None of the values below were measured. The minimum direct gaps of these 8 crystals that contain zinc were calculated with GLLB-SC in GPAW. Before these calculations, the crystal structures had been relaxed with PBE. Of all the numbers in the table, only the mean atomic mass is fixed by the formula instead of calculated.

```
crystal          minimum direct gap (eV)  mean atomic mass (u)
Zn3P2O8 (C2/c)                     6.281                 29.70
MgZn7S8 (P3m1)                     3.737                 46.15
ZnS (P3m1)                         3.484                 48.72
CdZnS2 (P6_3mc)                    2.521                 60.48
ZnIn2Se4 (I-4)                     1.904                 87.27
Zn2CdO3 (Cm)                       1.563                 48.53
ZnCdSe2 (P-4m2)                    1.525                 83.93
ZnCdHgTe3 (Cm)                     0.547                126.86
```

Looking at minimum direct gap alone, Zn3P2O8 leads with 6.281 eV, and ZnCdHgTe3 trails with 0.547 eV. As a rule, the mean atomic mass falls as the minimum direct gap rises in this table. CdZnS2 and Zn2CdO3 go against this tendency. CdZnS2 has the larger minimum direct gap (2.521 eV against 1.563 eV), yet its mean atomic mass is higher than that of Zn2CdO3: 60.48 u compared with 48.53 u. The 4 crystals that contain cadmium have a mean minimum direct gap of 1.539 eV, the others one of 3.851 eV.